**Films that contain antimony and their calculated electron affinity, ionisation energy and band gap**

The following table reports calculated electron affinity, ionisation energy and band gap for 16 films that contain antimony. The calculations were made with LAK, and VASP was used throughout. The crystal structures had previously been relaxed with r2SCAN, and these calculations were made on the relaxed structures.

| crystal | crystal structure | film | electron affinity (eV) | ionisation energy (eV) | band gap (eV) |
|---|---|---|---|---|---|
| ScNiSb(110) | half-Heusler | 12.8 Å | 3.685 | 3.90 | 0.2 |
| TiCoSb(110) | half-Heusler | 12.5 Å | 4.019 | 4.41 | 0.4 |
| GaSb(10-10) | wurtzite | 14.9 Å | 3.839 | 4.55 | 0.7 |
| CdSb(010) | Pbca | 12.4 Å | 3.760 | 4.58 | 0.8 |
| GaIn2Sb3(010) | Imm2 | 20.3 Å | 4.002 | 4.59 | 0.6 |
| InSb(110) | zinc blende | 9.2 Å | 3.680 | 4.74 | 1.1 |
| Al2Ga3InSb6(010) | Cm | 13.1 Å | 3.842 | 4.78 | 0.9 |
| AlGa2Sb2As(010) | Imm2 | 8.6 Å | 3.797 | 4.84 | 1.0 |
| AlIn2Sb3(11-20) | P3m1 | 9.1 Å | 3.725 | 4.85 | 1.1 |
| KSbS2(001) | C2/c | 11.7 Å | 3.145 | 4.87 | 1.7 |
| In3SbAsP(100) | Imm2 | 10.9 Å | 3.949 | 4.88 | 0.9 |
| Al2GaSb3(010) | Imm2 | 6.5 Å | 4.524 | 4.93 | 0.4 |
| Al4GaSb5(100) | Imm2 | 8.7 Å | 3.880 | 4.99 | 1.1 |
| AlSb(11-20) | wurtzite | 6.5 Å | 4.322 | 5.23 | 0.9 |
| AlInSbP(11-20) | P3m1 | 6.4 Å | 4.198 | 5.35 | 1.2 |
| Na3SbS4(001) | I-43m | 17.8 Å | 3.862 | 6.62 | 2.8 |

The ionisation energy generally increases with the band gap. Where the band gap is larger, the ionisation energy is for the most part higher too. An exception is found in InSb(110) and Al2GaSb3(010). The band gap of InSb(110) is larger (1.1 eV against 0.4 eV), but its ionisation energy, at 4.74 eV, is lower than that of Al2GaSb3(010), at 4.93 eV.